The table below lists volume per atom, Young's modulus and elastic constant C44 for 16 crystals of space group R3m that contain phosphorus, all calculated with PET-MAD-S 1.6 in UPET 0.3.1.

```
crystal       volume per atom (Å³)  Young's modulus (GPa)  C44 (GPa)
K4BeAsP                     32.889                     21        4.4
AlSbPN                      18.712                     65       28.0
GaIn4Sb2P3                  28.117                     66       24.3
In5As2P3                    26.772                     71       23.9
Zn2Pb2As3P                  25.966                     74       24.2
InTlPN                      21.137                     83       25.5
Cu3AgGe4P4S4                19.548                     85       31.7
GaIn4P5                     24.617                     85       28.9
Ga5Sb3P2                    25.339                     87       32.0
In4P3N                      22.969                     87       29.0
Au4PbP10                    20.568                    100       39.2
Al7As5P2                    22.220                    104       36.6
Al7InP8                     21.129                    112       39.0
Al5AsP4                     20.985                    115       40.5
B5As2P2N                    11.357                    263      128.1
B5P2N3                       8.102                    446      196.1
```

In this set the Young's modulus is highest for B5P2N3 (446 GPa) and lowest for K4BeAsP (21 GPa). In most cases, a crystal whose Young's modulus is higher also has a higher elastic constant C44. Zn2Pb2As3P runs against this tendency: its Young's modulus of 74 GPa is higher than that of AlSbPN (65 GPa), yet its elastic constant C44, 24.2 GPa, is lower than the 28.0 GPa of AlSbPN. A mean Young's modulus of 189 GPa holds for the 5 crystals that contain nitrogen. For the remaining crystals it is 84 GPa.